Crystals that contain aluminium compared by densities of states near the Fermi level

Calculations with PW91 in GPAW provided the densities of states near the Fermi level of 9 crystals that contain aluminium, which are summarized in the table below. The crystal structures used here had been relaxed beforehand with LDA. The mean atomic mass requires no calculation of the crystal. It is obtained from the formula alone.

| crystal | structure | mean atomic mass (u) | DOS within 0.2 eV of the Fermi level (states/eV per atom) |
|---|---|---|---|
| AlIn2AsP2 | P-3m1 | 65.6 | 0.423 |
| Al4Ni2AgRu | P4/mmm | 54.3 | 0.466 |
| Al2Cu | I4/mcm | 39.2 | 0.334 |
| Al4Ni2AgIr | P4/mmm | 65.7 | 0.422 |
| Mn2Al2SnPb | P4mm | 81.6 | 0.611 |
| Al4Ni2CuAg | P4/mmm | 49.6 | 0.224 |
| Hf2Al3Au | R-3m | 105.8 | 0.679 |
| Nb3AlRhMo3 | Pmm2 | 87.1 | 1.182 |
| Al4CoNi2Ag | P4/mmm | 49.0 | 0.498 |

The density of states near the Fermi level and the mean atomic mass tend to rise together: a higher density of states near the Fermi level usually comes with a higher mean atomic mass. An exception is found in Al4CoNi2Ag and Al4Ni2AgIr. The density of states near the Fermi level is 0.498 states/eV per atom for Al4CoNi2Ag and 0.422 states/eV per atom for Al4Ni2AgIr, so Al4CoNi2Ag has the higher density of states near the Fermi level, while its mean atomic mass, 49.0 u, is lower than that of Al4Ni2AgIr, 65.7 u. The density of states near the Fermi level ranges from 0.224 states/eV per atom for Al4Ni2CuAg to 1.182 states/eV per atom for Nb3AlRhMo3. Crystals that contain nickel, of which there are 4, show a mean density of states near the Fermi level of 0.403 states/eV per atom, while the other crystals average 0.646 states/eV per atom.